Calculated change in volume per atom, maximum gap near the Fermi level and distance to the site's neighbours for point defects in crystals that contain oxygen

The table lists the change in volume per atom, maximum gap near the Fermi level and distance to the site's neighbours of 9 point defects in crystals that contain oxygen, calculated with HSE06 in the unnamed plane-wave code.

```
crystal   crystal structure                      defect  change in volume (%)  max. gap near the Fermi level (eV)  mean distance to neighbours (Å)
Ca2Sn3O8               C2/m  Ga-doped, cell of 26 atoms                 −1.59                               3.425                            1.993
SiO2                   C2/c  Se-doped, cell of 24 atoms                  5.56                               5.236                            2.186
LaVO4                P2_1/c   P-doped, cell of 24 atoms                  6.20                               2.145                            1.715
Al2O3                  Pbcn  Hg-doped, cell of 40 atoms                  3.74                               4.204                            2.182
BaTiO3                  R3m  Si-doped, cell of 35 atoms                  6.73                               1.842                            2.428
LiNbO2             P6_3/mmc                      25% Se                 19.99                               1.419                            2.610
CaVO2                  C2/m  Ti-doped, cell of 32 atoms                  0.41                               1.853                            2.213
GeO2               P4_12_12   P-doped, cell of 24 atoms                  5.87                               2.729                            2.280
BaWO4                I4_1/a                    12.5% Se                 17.15                               4.273                            2.332
```

- Where the distance to the site's neighbours is larger, the change in volume per atom is mostly larger as well.
- Ti-doped CaVO2 runs against this: its distance to the site's neighbours is larger than that of P-doped LaVO4 (2.213 Å against 1.715 Å), but its change in volume per atom is smaller (0.41 % against 6.20 %).
- The largest distance to the site's neighbours belongs to LiNbO2 with 25% Se, the smallest to P-doped LaVO4.